Calculated ionisation energy, minimum direct gap and electron affinity across films that contain aluminium

Using TPSS in VASP, we calculated the ionisation energy, minimum direct gap and electron affinity of 12 films that contain aluminium, and the results are listed below. The structures used here had been relaxed beforehand with a different method, PBEsol.

```
crystal              crystal structure                    film  ionisation energy (eV)  minimum direct gap (eV)  electron affinity (eV)
AlGaO3(11-20)                      R3m                   7.7 Å                     6.7                     2.41                   4.416
Al2BSbAs2(100)                    Imm2                   3.9 Å                     5.4                     1.75                   3.742
AlGaIn3As5(11-20)                  R3m                   6.3 Å                     5.0                     0.68                   4.612
Al4Sb3As(010)                       Cm                   4.3 Å                     5.3                     1.78                   3.690
AlBN2(010)                      Pmc2_1                  15.0 Å                     5.2                     2.24                   3.042
AlN(10-10)                    wurtzite                  10.8 Å                     5.6                     2.90                   2.821
Al2O3(11-20)                      R-3c                   9.5 Å                     7.0                     3.53                   3.429
Al2GaAs3(100)                    I-4m2                   8.0 Å                     5.3                     1.64                   4.155
AlSb(110)                  zinc blende                  10.9 Å                     4.9                     1.19                   4.362
AlCoO3(0001)                       R-3                   4.3 Å                     4.0                     1.45                   2.605
Ga3AlAs4(11-20)                   P3m1                  10.0 Å                     5.2                     1.55                   3.880
Al2Ga4BiSbP4(11-20)                  –  8 Å, Bi at the surface                     4.8                     1.25                   3.900
```

A larger minimum direct gap mostly comes with a higher ionisation energy in this table, though not in every case. Counterexample: AlCoO3(0001), minimum direct gap 1.45 eV, ionisation energy 4.0 eV, against AlGaIn3As5(11-20), minimum direct gap 0.68 eV, ionisation energy 5.0 eV. The minimum direct gap is larger for AlCoO3(0001), the ionisation energy lower. Of the crystals listed, 3 contain oxygen. Their mean minimum direct gap is 2.46 eV, while the others have a mean of 1.66 eV.